# Films with (110) faces, ionisation energy, band gap and electron affinity from calculation

Calculations with HSE06@PBE in GPAW 26.7.0 give the ionisation energy, band gap and electron affinity of the 7 films with (110) faces shown in the table. All structures are those obtained by prior relaxation with r2SCAN.

| crystal | crystal structure | film | ionisation energy (eV) | band gap (eV) | electron affinity (eV) |
|---|---|---|---|---|---|
| BAs(110) | zinc blende | 16.9 Å | 5.428 | 1.063 | 4.365 |
| InAgS2(110) | Pna2_1 | 10.6 Å | 6.615 | 1.821 | 4.795 |
| C(110) | diamond | 6.3 Å, H-capped | 3.860 | 3.014 | 0.847 |
| Li2S(110) | antifluorite | 8.1 Å | 6.084 | 4.515 | 1.569 |
| Cs2IBr(110) | P4/mmm | 6.2 Å | 5.880 | 4.612 | 1.268 |
| Na2PtH6(110) | Fm-3m | 5.1 Å | 6.836 | 5.147 | 1.689 |
| HfO2(110) | I4_1/amd | 5.6 Å | 7.925 | 5.506 | 2.419 |

Among these crystals the band gap is largest for HfO2(110) (5.506 eV) and smallest for BAs(110) (1.063 eV). Crystals with a higher ionisation energy generally have a larger band gap. Although the ionisation energy of InAgS2(110) is higher than that of Cs2IBr(110) (6.615 eV against 5.880 eV), its band gap is smaller (1.821 eV against 4.612 eV).